# How point defects in crystals that contain strontium compare in distance to the site's neighbours and change in volume per atom

For 7 point defects in crystals that contain strontium, we calculate the distance to the site's neighbours and change in volume per atom with optB88-vdW, running the calculations in CP2K, and collect the results in the table below.

```
crystal,crystal structure,defect,mean distance to neighbours (Å),change in volume (%)
SrSc2O4,Cmcm,"Bi-doped, cell of 42 atoms",2.366,2.886
SrTiO3,cubic perovskite,"Si-doped, cell of 40 atoms",1.858,-2.154
Sr2RuO4,I4/mmm,"Bi-doped, cell of 35 atoms",2.226,5.281
Sr2Ca2BiSbO,I4mm,"P-doped, cell of 35 atoms",3.271,-2.064
SrCuP,P6_3/mmc,12.5% Ni,2.324,-0.662
SrSnP,P4/nmm,12.5% Sb,2.518,0.034
SrSnO3,Pnma,"In-doped, cell of 40 atoms",2.178,0.919
```

The distances to the site's neighbours scatter without a clear trend when we order the crystals by change in volume per atom. Between Si-doped SrTiO3, at -2.154 %, and Bi-doped Sr2RuO4, at 5.281 %, lie the changes in volume per atom of all the other crystals.